## The outward shift of the neighbours, defect formation energy and maximum shift of a host atom of point defects in crystals that contain boron

The table below lists the outward shift of the neighbours, defect formation energy and maximum shift of a host atom of 14 point defects in crystals that contain boron, all calculated with PET-OMat-S in UPET 0.3.1.

| crystal | crystal structure | defect | mean outward shift of neighbours (Å) | defect formation energy (eV) | max. shift of a host atom (Å) |
|---|---|---|---|---|---|
| GaPbBO4 | Pnma | B vacancy, cell of 27 atoms | 0.4 | 10.23 | 0.452 |
| MgTiB2O6 | R-3 | B vacancy, cell of 39 atoms | 0.3 | 9.85 | 0.322 |
| AlBSbAs | R3m | B-on-Al antisite, cell of 28 atoms | −0.3 | 1.30 | 0.257 |
| B4SbP3 | P-43m | P-on-B antisite, cell of 32 atoms | 0.2 | 2.17 | 0.238 |
| Al5BP2N4 | P3m1 | Al-on-P antisite (3-fold site), cell of 36 atoms | 0.1 | 2.96 | 0.231 |
| BP | zinc blende | P-on-B antisite, cell of 54 atoms | 0.2 | 1.59 | 0.200 |
| Al3BN4 | P-42m | Al vacancy (site 2 of 2), +2.4% biaxial strain in the (001) plane, cell of 31 atoms | 0.2 | 7.65 | 0.199 |
| Fe2B | I4/mcm | Fe vacancy, cell of 23 atoms | 0.0 | 1.57 | 0.137 |
| HfB2 | P6/mmm | B vacancy, cell of 53 atoms | 0.1 | 2.82 | 0.107 |
| Fe2CoNiB4 | Pm | Co vacancy, cell of 31 atoms | 0.0 | 1.79 | 0.066 |
| Mo3B2 | P4/mbm | Mo vacancy (6-fold site), cell of 29 atoms | 0.0 | 2.07 | 0.066 |
| MnCoB2 | I-4m2 | B vacancy (site 2 of 2), cell of 31 atoms | 0.0 | 1.64 | 0.051 |
| RuReB4 | P-6m2 | B vacancy (site 2 of 2), cell of 23 atoms | 0.0 | 1.99 | 0.044 |
| Ti2SnB | P6_3/mmc | Ti vacancy, cell of 31 atoms | 0.0 | 5.00 | 0.039 |

Here defect formation energy and outward shift of the neighbours go hand in hand. Where the defect formation energy is higher, the outward shift of the neighbours is usually larger too. Not every crystal fits. The Ti vacancy in Ti2SnB has a defect formation energy of 5.00 eV and the P-on-B antisite in BP one of 1.59 eV, so the defect formation energy of the Ti vacancy in Ti2SnB is higher. Yet the outward shift of the neighbours of the Ti vacancy in Ti2SnB is smaller: 0.0 Å against 0.2 Å. These are neutral defects, and any atom added or removed is exchanged with its pure element.